**Computed lattice parameter c and density for a set of crystals of space group C222_1 that contain phosphorus**

The table below collects the lattice parameter c and density for 10 crystals of space group C222_1 that contain phosphorus. Every value comes from a PBEsol calculation carried out in VASP.

```
crystal    c (Å)  density (g/cm³)
AlPO4      7.106             2.20
Al3AsP2    5.540             2.84
AlGa2AsP2  5.519             3.99
In3SbP2    6.095             5.19
LaP3O9     7.410             3.45
Al2GaP3    5.462             2.95
In3As2P    6.023             5.33
Al3SbAsP   5.771             3.56
Ga2InP3    5.580             4.42
AlGaInP3   5.585             3.85
```

There is no evident connection between the lattice parameter c and the density of the crystals listed here. With lattice parameters c of 5.540 Å and 5.580 Å, Al3AsP2 and Ga2InP3 are almost alike in this respect, yet their densities differ clearly, at 2.84 g/cm³ and 4.42 g/cm³. The lattice parameter c ranges from 5.462 Å for Al2GaP3 up to 7.410 Å for LaP3O9.